**Table of bulk modulus, Young's modulus and transverse speed of sound for crystals of space group R3m**

The values below are calculated, not measured. They give the bulk modulus, Young's modulus and transverse speed of sound of 11 crystals of space group R3m, from PBEsol runs in the unnamed code.

```
crystal      bulk modulus (GPa)  Young's modulus (GPa)  transverse speed of sound (km/s)
Ta2GaC                      213                 319.66                              3.11
V2Ru3Ge2                    231                 227.89                              3.05
Zr2CoAuSn2                  132                 169.49                              2.67
Ga2In5P7                     70                  91.69                              2.78
ZnS                          79                  89.89                              2.86
GaInAs2                      60                  82.14                              2.43
ZnSe                         65                  74.38                              2.30
GaIn6As7                     57                  70.80                              2.22
AlGa2In2Sb5                  47                  62.46                              2.13
ZnTe                         50                  61.80                              2.04
LiCSN                        16                  13.51                              1.94
```

V2Ru3Ge2 has the highest bulk modulus in the table, 231 GPa. LiCSN has the lowest, 16 GPa. As a rule, the bulk modulus is higher where the Young's modulus is higher. The rule does not always hold. Compare Ta2GaC and V2Ru3Ge2: Young's modulus 319.66 GPa and 227.89 GPa, bulk modulus 213 GPa and 231 GPa. Here the crystal with the higher Young's modulus has the lower bulk modulus, against the trend. The bulk modulus decreases steadily along ZnS 79 GPa, ZnSe 65 GPa, ZnTe 50 GPa. Here one element goes down a group of the periodic table.